For 21 crystals that contain niobium, the density and mean nearest-neighbour distance were calculated with PBEsol in VASP 6.6.1, and the results are collected in the following table. It should be borne in mind that the mean atomic mass is determined by the chemical formula alone and was not calculated.

| crystal | density (g/cm³) | mean nearest-neighbour distance (Å) | mean atomic mass (u) |
|---|---|---|---|
| Nb3Au5 (Im-3m) | 15.048 | 2.8290 | 158 |
| NbAg (P4/nmm) | 9.720 | 2.8020 | 100 |
| NbMo (Cmmm) | 9.642 | 2.7527 | 94 |
| NbRh6Mo (P-6m2) | 11.962 | 2.6804 | 101 |
| NbWSi4 (P2_1/m) | 7.754 | 2.6292 | 65 |
| Nb2AsP (Cc) | 7.418 | 2.5378 | 73 |
| Zr2TiNbSi8 (Amm2) | 4.954 | 2.5282 | 46 |
| HfNbP2 (P-3m1) | 8.290 | 2.5170 | 83 |
| HfNbP2 (P-6m2) | 8.299 | 2.5151 | 83 |
| NbWPC (Pmma) | 10.288 | 2.2414 | 80 |
| Nb3C2N (P6_322) | 8.138 | 2.2113 | 53 |
| Y2Nb2SeSN4 (P-6m2) | 5.918 | 2.1988 | 53 |
| Rb2NbBiO6 (Fm-3m) | 6.769 | 2.1871 | 57 |
| ZrNb2Mo3C6 (P2/m) | 8.148 | 2.1769 | 53 |
| NbW3C3 (R3m) | 14.285 | 2.1417 | 97 |
| Sr2NbSnO6 (P4/m) | 5.951 | 2.1319 | 48 |
| ZrNbO4 (Pmmm) | 5.609 | 2.0476 | 41 |
| TiNbV2O8 (Cmmm) | 4.928 | 1.9433 | 31 |
| NbWO5 (Amm2) | 6.287 | 1.9147 | 51 |
| TiNbO4 (Imm2) | 3.158 | 1.8896 | 34 |
| TaNb2VO10 (P4mm) | 3.840 | 1.8508 | 41 |

The mean nearest-neighbour distance ranges from 1.8508 Å for TaNb2VO10 to 2.8290 Å for Nb3Au5. In general, a larger mean nearest-neighbour distance is accompanied by a higher mean atomic mass, although the relation is not strict. An exception is provided by Zr2TiNbSi8 and NbW3C3. The mean nearest-neighbour distance is larger for Zr2TiNbSi8, at 2.5282 Å compared with 2.1417 Å, yet the mean atomic mass of Zr2TiNbSi8 is lower, at 46 u compared with 97 u. A nearly equal mean nearest-neighbour distance is found for Nb3Au5 (2.8290 Å) and NbAg (2.8020 Å), whereas the mean atomic mass is 158 u for the former and 100 u for the latter.